Set: 21 crystals that contain bismuth. Quantities: volume per atom and Poisson's ratio. Source: SevenNet-0+D3(BJ) calculations in SevenNet 0.13.0. The column of mean atomic mass needs no calculation. The formula fixes it.

| crystal | mean atomic mass (u) | volume per atom (Å³) | Poisson's ratio |
|---|---|---|---|
| KLiBi2O6 (R3) | 56 | 13.851 | 0.267 |
| Na2Sr6BiSbO12 (R-3) | 50 | 15.033 | 0.270 |
| ScGa2BiO6 (R3) | 49 | 11.462 | 0.311 |
| TaBi3O7 (P-1) | 84 | 14.790 | 0.314 |
| Bi4S4I3Cl (Pm) | 115 | 28.770 | 0.320 |
| NbBiO4 (P2/c) | 61 | 13.441 | 0.321 |
| BiSbS2I2 (Pmn2_1) | 108 | 29.453 | 0.322 |
| NaBiAsBr (R3m) | 97 | 27.860 | 0.330 |
| Bi4Se3S3 (C2/m) | 117 | 26.985 | 0.341 |
| LiBiO3 (R-3) | 53 | 12.483 | 0.347 |
| Ga4BiSb3 (P-4m2) | 107 | 29.539 | 0.354 |
| Al4BiSb3 (P-4m2) | 85 | 29.899 | 0.359 |
| Bi3SbTe4S2 (Cm) | 132 | 30.221 | 0.361 |
| BiSbTe3 (Cm) | 143 | 32.446 | 0.365 |
| BiSbTe2Se (R3m) | 133 | 30.863 | 0.366 |
| Al2BiAs (P-4m2) | 84 | 26.740 | 0.366 |
| Bi2Sb2Te5Se (C2/m) | 138 | 31.657 | 0.367 |
| BiSb3Te5Se (Cm) | 129 | 31.097 | 0.367 |
| In4BiSb3 (P-4m2) | 129 | 35.883 | 0.376 |
| In2BiSbTe6 (R3m) | 133 | 31.224 | 0.397 |
| In2BiAs (P-4m2) | 128 | 33.245 | 0.400 |

A higher Poisson's ratio usually goes with a larger volume per atom in this table. Compare LiBiO3 and Bi4S4I3Cl. LiBiO3 has the higher Poisson's ratio, 0.347 against 0.320. Its volume per atom, 12.483 Å³, is still smaller than the 28.770 Å³ of Bi4S4I3Cl. Among the 3 crystals that contain indium, the mean Poisson's ratio is 0.391. Among the others it is 0.336.